# Band gap, lattice parameter c and mean nearest-neighbour distance across crystals of space group P31m that contain chlorine

Here we have 6 crystals of space group P31m that contain chlorine, and for each one the table lists the band gap, lattice parameter c and mean nearest-neighbour distance, all calculated with PBEsol in GPAW.

```
crystal      band gap (eV)   c (Å)  mean nearest-neighbour distance (Å)
Ca6Bi3Br2Cl            1.0  7.5164                                2.945
Ca6Sb3Br2Cl            1.4  7.4920                                2.929
Ca6As3Br2Cl            1.7  7.4346                                2.851
Ca6P3Br2Cl             1.9  7.4108                                2.808
NaCu3Ag2Cl6            0.6  6.8153                                2.355
Na2Cu3AgCl6            0.8  6.8116                                2.371
```

As a rough rule in this table, a larger lattice parameter c goes along with a larger mean nearest-neighbour distance, with some exceptions. Not every pair fits. With 6.8153 Å, NaCu3Ag2Cl6 has a larger lattice parameter c than Na2Cu3AgCl6 (6.8116 Å), and still its mean nearest-neighbour distance of 2.355 Å is smaller than that of Na2Cu3AgCl6, 2.371 Å. Here is a group trend. Moving one element down its column of the periodic table, the lattice parameter c grows each time: Ca6P3Br2Cl 7.4108 Å, Ca6As3Br2Cl 7.4346 Å, Ca6Sb3Br2Cl 7.4920 Å, Ca6Bi3Br2Cl 7.5164 Å.

Keep in mind that PBEsol tends to give band gaps smaller than the measured values.